Volume per atom and density across crystals of space group P3m1

I ran PET-MAD-S 1.6+D3(BJ) calculations in UPET 0.3.1 on 17 crystals of space group P3m1, and the table below collects their volume per atom and density. The column for mean atomic mass is derived from each formula, not computed. A calculation like this cannot tell me whether all of these crystals can be made. Some of them are known only on paper.

| crystal | volume per atom (Å³) | density (g/cm³) | mean atomic mass (u) |
|---|---|---|---|
| HgPbSe2 | 34.04 | 6.90 | 141.43 |
| WMoSeS3 | 18.53 | 6.80 | 75.82 |
| Si3SnC4 | 11.64 | 4.48 | 31.38 |
| GaInAsP | 23.90 | 5.04 | 72.61 |
| ZrPbN2 | 19.51 | 6.95 | 81.61 |
| AgAuBr2 | 26.77 | 7.21 | 116.16 |
| Mo2Te3Se | 24.22 | 7.47 | 108.95 |
| AlIn2N3 | 13.67 | 6.05 | 49.77 |
| BaAlGeH | 21.14 | 4.67 | 59.49 |
| ZnCdO2 | 13.74 | 6.34 | 52.45 |
| YAlN2 | 14.04 | 4.26 | 35.98 |
| AlGaSbAs | 25.46 | 4.78 | 73.35 |
| W4SeS7 | 18.27 | 7.87 | 86.56 |
| Al3Ga2InAs6 | 23.42 | 4.64 | 65.40 |
| Al2BP3 | 17.37 | 2.51 | 26.28 |
| Al3Ga5Se8 | 24.49 | 4.50 | 66.33 |
| BaGaGeH | 20.87 | 5.58 | 70.17 |

W4SeS7 has the highest density here (7.87 g/cm³), while Al2BP3 has the lowest (2.51 g/cm³). As a rule, the density is higher where the mean atomic mass is higher, with some exceptions. Compare AlGaSbAs with ZnCdO2: AlGaSbAs has the higher mean atomic mass (73.35 u versus 52.45 u), but a density (4.78 g/cm³) that is lower than that of ZnCdO2 (6.34 g/cm³). AlGaSbAs is the less dense crystal despite its heavier atoms. The reason is its volume per atom, 25.46 Å³ compared with 13.74 Å³ for ZnCdO2, which more than offsets the extra mass. The 7 crystals that contain aluminium have a mean density of 4.49 g/cm³. The others average 6.46 g/cm³.